# Summary of formation energy, volume per atom and band gap on the k-point mesh in crystals of space group Imma

The table lists formation energy, volume per atom and band gap on the k-point mesh for 10 crystals of space group Imma, calculated with PBE+U in VASP. Zero stands for any gap under 0.1 eV. Only the mean atomic mass is not a calculated quantity, as it is set by the formula.

\begin{tabular}{lrrrr}
\hline
crystal & formation energy (eV/atom) & mean atomic mass (u) & volume per atom (Å³) & gap on the k-point mesh (eV) \\
\hline
CoAg2PdF7 & -1.687 & 46.73 & 14.44 & 0.00 \\
RbCrAgF6 & -2.550 & 39.92 & 16.67 & 0.00 \\
NaZrNiO4 & -2.351 & 33.84 & 12.90 & 0.26 \\
RbCoPdF5 & -2.106 & 43.23 & 16.85 & 0.38 \\
CsFeRhF6 & -2.457 & 45.07 & 16.86 & 0.99 \\
CrFe2O4 & -1.922 & 32.53 & 11.20 & 1.57 \\
Gd2CrSbO7 & -2.996 & 54.57 & 12.77 & 1.77 \\
RbMnZnF6 & -2.828 & 35.53 & 16.18 & 1.84 \\
AlNiAg2F7 & -2.508 & 39.49 & 13.08 & 1.90 \\
K2MnFeF7 & -2.964 & 29.27 & 15.77 & 2.08 \\
\hline
\end{tabular}

The volume per atom spans from 11.20 Å³ for CrFe2O4 to 16.86 Å³ for CsFeRhF6. Across these crystals, the volume per atom says little about the mean atomic mass. For the 7 entries that contain fluorine, the mean volume per atom comes to 15.69 Å³, compared with 12.29 Å³ for the rest. NaZrNiO4 and Gd2CrSbO7 have nearly the same volume per atom (12.90 Å³, 12.77 Å³) but clearly different mean atomic masses (33.84 u, 54.57 u).